Calculations with PBEsol in VASP 6.6.1 gave the mean nearest-neighbour distance and density of the 10 crystals that contain tantalum shown below.

| crystal | structure | mean nearest-neighbour distance (Å) | density (g/cm³) |
|---|---|---|---|
| TaMnH | Amm2 | 1.864 | 12.851 |
| TaWO4 | P-42_1m | 1.994 | 10.400 |
| TaCrCN | P3m1 | 2.089 | 11.210 |
| TaNb2W5C6 | Pm | 2.147 | 14.081 |
| ZrTaV2Si4 | Pmm2 | 2.513 | 6.825 |
| Li3TaTe2Se2 | Cmm2 | 2.518 | 3.979 |
| TaInS2 | P6_3/mmc | 2.543 | 7.342 |
| Ta3W4 | I4mm | 2.693 | 18.034 |
| TaNb3Rh12 | Im-3m | 2.718 | 12.378 |
| TaNb2 | cubic Laves | 2.830 | 11.232 |

The largest mean nearest-neighbour distance in the table belongs to TaNb2 (2.830 Å), the smallest to TaMnH (1.864 Å). The mean nearest-neighbour distance and the density show no evident connection here. Ta3W4 and TaNb3Rh12 are close in mean nearest-neighbour distance, at 2.693 Å and 2.718 Å, yet well apart in density, at 18.034 g/cm³ and 12.378 g/cm³.